Here are 8 films that contain indium with their electron affinity, band gap and ionisation energy. The values come from optB88-vdW calculations run in SIESTA. The structures themselves come from an earlier relaxation with PBEsol, not with the method used here.

```
crystal            crystal structure    film  electron affinity (eV)  band gap (eV)  ionisation energy (eV)
Ga2InAs3(11-20)                 P3m1   8.2 Å                     3.9          1.136                   5.026
GaIn4P5(100)                    Imm2   8.2 Å                     4.0          1.305                   5.263
GaIn3N4(010)                      Cm   3.4 Å                     4.1          1.356                   5.445
AlGa3In2N6(10-10)               P31m  14.8 Å                     4.2          1.328                   5.572
InN(110)                 zinc blende   3.5 Å                     4.3          1.268                   5.566
InBiS3(010)                   P2_1/m   5.8 Å                     4.4          1.121                   5.480
VInC2(10-10)                  P6_3mc   5.9 Å                     4.7          0.251                   4.930
AlGa2In2P5(010)                 Imm2   6.0 Å                     5.0          0.276                   5.266
```

The largest electron affinity here belongs to AlGa2In2P5(010), at 5.0 eV. The smallest electron affinity belongs to Ga2InAs3(11-20), at 3.9 eV. Broadly, the crystals with a larger band gap are the ones with a smaller electron affinity, though there are exceptions. It doesn't hold for AlGa3In2N6(10-10) and Ga2InAs3(11-20). With 1.328 eV against 1.136 eV, AlGa3In2N6(10-10) has the larger band gap of the two, yet its electron affinity (4.2 eV) is larger than that of Ga2InAs3(11-20) (3.9 eV).